Here we compare 13 crystals that contain copper. For each, the table gives the formation energy, density and mean nearest-neighbour distance. These were calculated with PET-OMat-S, using UPET.

```
crystal                formation energy (eV/atom)  density (g/cm³)  mean nearest-neighbour distance (Å)
VCu3Se2S2 (Cmm2)                           -0.556             4.60                                 2.28
AlCu (Cmmm)                                -0.050             5.46                                 2.52
Cu5Ru2 (R-3m)                               0.176             9.80                                 2.58
ZnCu2 (I4/mmm)                             -0.057             8.48                                 2.57
Cu3Ag (Cmmm)                                0.097             9.25                                 2.65
GaCu4Ag2Sn (Amm2)                           0.015             8.95                                 2.62
LiCu4Bi2P (P4/mmm)                          0.047             6.76                                 2.49
CeZnCu (Imm2)                              -0.232             7.66                                 2.75
Cu3Au (R-3m)                                0.053            11.74                                 2.58
In4Cu3 (I4/mmm)                             0.045             7.71                                 2.79
InCuAu (half-Heusler)                      -0.015            10.00                                 2.73
FeCu2Se2S (P3m1)                           -0.109             5.56                                 2.33
AlCu6Bi (Pmm2)                              0.034             8.91                                 2.56
```

Cu5Ru2 has the highest formation energy here, 0.176 eV/atom. VCu3Se2S2 has the lowest, -0.556 eV/atom. The density and the formation energy tend to go together. A higher density mostly comes with a higher formation energy. InCuAu and LiCu4Bi2P do not fit the tendency. InCuAu has a higher density (10.00 g/cm³, against 6.76 g/cm³ for LiCu4Bi2P). Its formation energy is lower all the same (-0.015 eV/atom, against 0.047 eV/atom).